## Crystals of three elements: minimum direct gaps

For a first look at crystals of three elements, the table shows the minimum direct gaps of 11 of them, as calculated with PBE0 in PySCF 2.15.1. A different method, r2SCAN+D3(BJ), was used earlier to relax the crystal structures. One column is different from the rest: the mean atomic mass follows from the formula and is not a calculated result.

```
crystal  structure  minimum direct gap (eV)  mean atomic mass (u)
Zn2PCl        P3m1                    0.979                  49.3
SiPbAs2        R3m                    1.285                  96.3
GePbP2        P3m1                    1.621                  85.4
InCuI4        C2/m                    1.626                 114.3
ZrTiS4       P-3m1                    1.841                  44.6
InCuBr4       C2/m                    2.025                  83.0
Zn2PI         P3m1                    2.276                  72.2
Bi2TeS2       R-3m                    2.311                 121.9
InCuCl4       C2/m                    2.354                  53.4
HfSnSe4      P-3m1                    2.465                 102.2
MoSeS          R3m                    2.759                  69.0
```

- Knowing the mean atomic mass of a crystal here does not tell you much about its minimum direct gap.
- Of all the crystals in the table, MoSeS has the largest minimum direct gap, 2.759 eV, and Zn2PCl has the smallest, 0.979 eV.
- The 3 crystals that contain sulfur have a mean minimum direct gap of 2.304 eV. For the others, the mean is 1.829 eV.